The table lists the density and lattice parameter a of 13 crystals with the diamond structure, calculated with RPBE in VASP.

```
crystal,density (g/cm³),a (Å)
Bi,6.92,7.374
Pb,7.49,7.165
Sb,4.56,7.077
In,4.71,6.869
Sn,5.17,6.731
Ag,5.51,6.384
Au,10.66,6.260
Nb,5.87,5.947
Ti,3.21,5.827
Mo,6.76,5.733
Ir,14.57,5.596
Cu,5.21,5.452
C,3.46,3.588
```

The density does not follow the lattice parameter a in any evident manner here.